We calculated the minimum direct gap and ionisation energy of 12 films with (11-20) faces that contain arsenic with r2SCAN. The runs were done in the unnamed code. The table shows the results. Relaxation of the structures was done earlier, with PBE.

| crystal | crystal structure | film | minimum direct gap (eV) | ionisation energy (eV) |
|---|---|---|---|---|
| Ga5AsP4(11-20) | R3m | 3.9 Å | 2.3 | 5.77 |
| Al2AsP(11-20) | R3m | 9.9 Å | 1.5 | 5.76 |
| Al2Ga2SbAs3(11-20) | R3m | 4.1 Å | 2.0 | 5.54 |
| In2AsP(11-20) | R3m | 8.6 Å | 1.3 | 5.31 |
| GaInAs2(11-20) | R3m | 6.3 Å | 1.0 | 5.20 |
| AlBAs2(11-20) | R3m | 9.3 Å | 1.1 | 5.15 |
| Ga2AsN(11-20) | R3m | 5.4 Å | 0.9 | 5.15 |
| In5As4N(11-20) | R3m | 6.3 Å | 0.8 | 5.11 |
| Ga2InSbAs2(11-20) | P3m1 | 8.6 Å | 1.2 | 5.06 |
| GaInBAs3(11-20) | P3m1 | 5.9 Å | 0.5 | 5.02 |
| Ga2SbAs(11-20) | R3m | 10.6 Å | 0.7 | 4.90 |
| GaInAsN(11-20) | R3m | 5.6 Å | 0.8 | 4.90 |

Crystals with a larger minimum direct gap mostly have a higher ionisation energy. Compare Ga2InSbAs2(11-20) and Ga2AsN(11-20). Ga2InSbAs2(11-20) has a larger minimum direct gap, 1.2 eV against 0.9 eV. Yet its ionisation energy is lower, 5.06 eV against 5.15 eV. Mean ionisation energy of the 3 crystals that contain phosphorus: 5.61 eV. Mean ionisation energy of the others: 5.11 eV.